We calculated the distance to the site's neighbours and change in volume per atom of 11 point defects in crystals that contain chlorine with PBE+D3(BJ), using VASP 6.6.1, and the results are collected in the following table.

```
crystal   crystal structure                                           defect  mean distance to neighbours (Å)  change in volume (%)
Ru2Br5Cl               Amm2                                            20% S                             2.20                -2.408
BiTeCl               P6_3mc                        S-doped, cell of 24 atoms                             2.81                -1.320
BiSCl                  Pnma                        P-doped, cell of 24 atoms                             2.70                -0.760
ZnCd2Cl6              P-3m1                                           25% Ga                             2.61                -0.698
TiAsCl                 P3m1  11.1% S, −1% biaxial strain in the (0001) plane                             2.41                -0.694
ZrCl3              P6_3/mcm                                         16.7% Hf                             2.51                 0.475
SbI3Cl8                 P-1                                         16.7% Se                             2.50                 0.597
NbCl4                  C2/m                       Br-doped, cell of 30 atoms                             2.67                 0.889
Cd2PCl                 P3m1                                         8.33% Bi                             2.66                 2.639
CdCl2                  R-3m                                         14.3% Sb                             2.84                 2.956
MnCl2              P4_2/nmc                       In-doped, cell of 24 atoms                             2.60                 3.843
```

We find no systematic dependence of the change in volume per atom on the distance to the site's neighbours among these crystals. The distance to the site's neighbours is largest for CdCl2 with 14.3% Sb (2.84 Å) and smallest for Ru2Br5Cl with 20% S (2.20 Å). Although ZnCd2Cl6 with 25% Ga and In-doped MnCl2 have nearly the same distance to the site's neighbours (2.61 Å and 2.60 Å), their change in volume per atom differs markedly (-0.698 % and 3.843 %).